The table below lists the band gap, elastic constant C11 and bulk modulus of 17 crystals that contain cadmium, which I calculated with PBE in GPAW 26.7.0.

```
crystal            structure  band gap (eV)  C11 (GPa)  bulk modulus (GPa)
MgCd3S4                 P3m1            1.4      79.83               54.49
Cd3Pd             Cu3Au type            0.0      98.41               82.89
RbCdF3      cubic perovskite            3.1      96.61               53.91
CsCdF3      cubic perovskite            3.2      92.80               54.04
BaCd2Sb2               P-3m1            0.0      67.36               34.98
Zn5CdSeS5               P3m1            1.2     102.76               64.08
ZnCd2Te2Se              P3m1            0.4      66.22               40.98
Cd3Se2S                I-4m2            0.6      73.25               46.42
ZnCdTe2                I-42d            0.8      55.27               39.71
Li6CdCl8               Fm-3m            4.2      42.61               28.03
KCdCl3      cubic perovskite            1.8      56.11               31.23
CdAg                 WC type            0.0      87.83               71.84
CdHgS2                  P3m1            0.2      75.87               52.22
NaCd3                  Fm-3m            0.0      32.22               30.59
ZrCdCu2              Heusler            0.0     154.17              115.11
SrAlCdSi2               P3m1            0.0      88.59               50.98
Mg2CdBiCl3            P4/mmm            0.0      71.88               39.47
```

Crystals with a higher elastic constant C11 mostly had a higher bulk modulus as well. RbCdF3 and CdAg did not fit this. The elastic constant C11 of RbCdF3 was higher (96.61 GPa against 87.83 GPa), but its bulk modulus was lower, 53.91 GPa against 71.84 GPa. Another exception was BaCd2Sb2. Its elastic constant C11 of 67.36 GPa was higher than the 55.27 GPa of ZnCdTe2, but its bulk modulus, 34.98 GPa, was lower than the 39.71 GPa of ZnCdTe2. Taking only the 3 crystals that contain chlorine, I got a mean bulk modulus of 32.91 GPa. The others gave a mean of 56.59 GPa.